### Table of density of states near the Fermi level and mean nearest-neighbour distance for crystals of space group I4/mmm

The following data cover 9 crystals of space group I4/mmm. Their density of states near the Fermi level and mean nearest-neighbour distance were calculated with r2SCAN, using VASP. Mean atomic masses are taken from the formulae and do not come from the calculations.

```
crystal,mean atomic mass (u),DOS within 0.2 eV of the Fermi level (states/eV per atom),mean nearest-neighbour distance (Å)
SrIn2Si2,74.69,0.384,2.7758
SrHg2Si2,108.99,0.184,2.7271
La2SbO2,86.32,0.168,2.6259
YRh2Ge2,88.00,0.452,2.5873
BaCaPd4P4,72.70,0.302,2.5769
GaCu2,65.61,0.239,2.5365
Zr4HfN5,61.34,0.318,2.2711
TiW2N3,76.26,0.432,2.1033
ZrV2N3,39.19,0.621,2.0244
```

At 2.7758 Å, the mean nearest-neighbour distance of SrIn2Si2 is the largest in the table. The mean nearest-neighbour distance of ZrV2N3, at 2.0244 Å, is the smallest. Crystals with a higher mean atomic mass tend to have a larger mean nearest-neighbour distance as well. YRh2Ge2 is an exception: its mean atomic mass is higher than that of SrIn2Si2 (88.00 u against 74.69 u), yet its mean nearest-neighbour distance is smaller (2.5873 Å against 2.7758 Å).